### The electron affinity, minimum direct gap and ionisation energy of films with (11-20) faces

In the table, 7 films with (11-20) faces appear with their electron affinity, minimum direct gap and ionisation energy. Each value was calculated with r2SCAN+D3(BJ)-ATM in the unnamed plane-wave code. The structures used here had first been relaxed with a different method, r2SCAN.

```
crystal             crystal structure    film  electron affinity (eV)  minimum direct gap (eV)  ionisation energy (eV)
Cd3Hg2Se2S3(11-20)                R3m   6.4 Å                    4.29                     1.52                   5.814
AlGa4As5(11-20)                   R3m   8.0 Å                    3.97                     1.77                   5.306
AlGa2AsP2(11-20)                 P3m1   7.9 Å                    4.10                     1.79                   5.606
GaInS3(11-20)                     R3c  12.7 Å                    5.10                     1.83                   6.929
ZnCdSe2(11-20)                   P3m1   8.2 Å                    3.88                     2.22                   6.100
Zn4SeS3(11-20)                   P3m1   9.6 Å                    3.32                     2.87                   6.199
TiO2(11-20)                    P6_222   6.7 Å                    4.00                     3.16                   7.165
```

The minimum direct gap was largest for TiO2(11-20) and smallest for Cd3Hg2Se2S3(11-20), with values of 3.16 eV and 1.52 eV. On the whole, the ionisation energy was higher where the minimum direct gap was larger. For AlGa4As5(11-20) compared with Cd3Hg2Se2S3(11-20), the tendency was reversed. The minimum direct gap was 1.77 eV against 1.52 eV, while the ionisation energy was 5.306 eV against 5.814 eV, so AlGa4As5(11-20) had the larger minimum direct gap and still the lower ionisation energy. Taking only the 3 crystals that contain gallium, we obtained a mean minimum direct gap of 1.80 eV, compared with 2.44 eV for all others.